The effective electron mass and Poisson's ratio below were calculated for 13 crystals that contain tungsten with PBEsol, using Quantum ESPRESSO.

| crystal | structure | electron mass (mₑ) | Poisson's ratio |
|---|---|---|---|
| BaW2PbO8 | I-4 | 1.142 | 0.35 |
| CaWO4 | I4_1/amd | 1.118 | 0.35 |
| ZrCu2WO6 | R-3 | 0.532 | 0.39 |
| Ba2MgWO6 | Fm-3m | 1.058 | 0.25 |
| WMoPb2O8 | I-4 | 1.083 | 0.34 |
| CaWO4 | I4_1/a | 3.453 | 0.33 |
| BeWO4 | F-43m | 2.905 | 0.35 |
| SrWS4 | I4_1/a | 0.883 | 0.36 |
| WO3 | P6/mmm | 0.247 | 0.24 |
| Ba2WMoO8 | I-4 | 1.879 | 0.33 |
| SrWO4 | I4_1/a | 2.947 | 0.30 |
| Ba2ZnWO6 | Fm-3m | 1.467 | 0.31 |
| ZnWPb2O6 | Fm-3m | 1.385 | 0.36 |

The Poisson's ratio does not follow the effective electron mass in any clear way.